Maximum atomic spin moment and density of states near the Fermi level of films that contain aluminium

For 11 films that contain aluminium, LDA calculations in VASP yield the maximum atomic spin moment and density of states near the Fermi level shown in the table. The structures are relaxed with PBEsol first and then used as they are.

```
crystal        crystal structure                     film  max. spin moment of an atom (μB)  DOS within 0.2 eV of the Fermi level (states/eV per atom)
Al2CoAg(110)              P4/mmm                    6.0 Å                             0.197                                                      0.774
VAl3(100)                 I4/mmm                    7.5 Å                             0.408                                                      0.778
Al3Fe2(001)               I4/mmm                   21.4 Å                             0.000                                                      0.858
AlCoCuW(110)                P4mm                    7.9 Å                             0.393                                                      0.875
AlCo(001)                   C2/m                   15.5 Å                             0.304                                                      0.918
Ti4AlSi3(001)                  –  10 Å, Al at the surface                             0.400                                                      0.919
AlCoCu(110)         half-Heusler                    3.9 Å                             0.585                                                      0.984
Al2Co(11-20)           CdI2 type                    4.1 Å                             1.180                                                      0.995
MnAl2Fe(110)              P4/mmm                    8.1 Å                             2.622                                                      1.000
TaMn2Al(110)             Heusler                    6.3 Å                             1.927                                                      1.092
AlFe(110)              CsCl type                    6.0 Å                             1.483                                                      1.296
```

Crystals with a higher density of states near the Fermi level mostly have a larger maximum atomic spin moment as well. One exception is AlCo(001) compared with VAl3(100). Its density of states near the Fermi level is higher (0.918 states/eV per atom against 0.778 states/eV per atom), while its maximum atomic spin moment is smaller (0.304 μB against 0.408 μB). AlFe(110) also breaks the pattern. It has the higher density of states near the Fermi level (1.296 states/eV per atom against 1.000 states/eV per atom for MnAl2Fe(110)), yet its maximum atomic spin moment is smaller (1.483 μB against 2.622 μB). The density of states near the Fermi level hardly separates Al2Co(11-20) (0.995 states/eV per atom) from MnAl2Fe(110) (1.000 states/eV per atom), while the maximum atomic spin moment does: 1.180 μB against 2.622 μB. The 3 crystals that contain iron have a mean density of states near the Fermi level of 1.051 states/eV per atom, the others 0.917 states/eV per atom.